## Results for crystals of space group Fm-3m: Fermi velocity, minimum optical phonon frequency and density

The table lists 8 crystals of space group Fm-3m with their Fermi velocity, minimum optical phonon frequency and density. All values were calculated with LDA in VASP.

| crystal | mean Fermi velocity (×10⁵ m/s) | min. optical phonon at Γ (cm⁻¹) | density (g/cm³) |
|---|---|---|---|
| Ta3W | 6.6 | 152 | 18.04 |
| Nb3W | 6.2 | 168 | 11.57 |
| TaNb3 | 5.4 | 148 | 11.11 |
| V3W | 4.5 | 212 | 10.52 |
| Nb3Mo | 6.1 | 195 | 9.43 |
| Ti3Al | 1.9 | 171 | 4.53 |
| Li3Cd | 7.8 | 192 | 3.34 |
| Li3Mg | 7.3 | 230 | 0.99 |

An inverse trend is visible. Crystals with a higher density mostly show a lower minimum optical phonon frequency. Not every pair follows this. V3W has a density of 10.52 g/cm³, and Ti3Al one of 4.53 g/cm³. The minimum optical phonon frequency of V3W is higher, however, at 212 cm⁻¹ compared with 171 cm⁻¹.

Volumes from LDA tend to be slightly too small compared with measurement. As a consequence, densities come out slightly too high.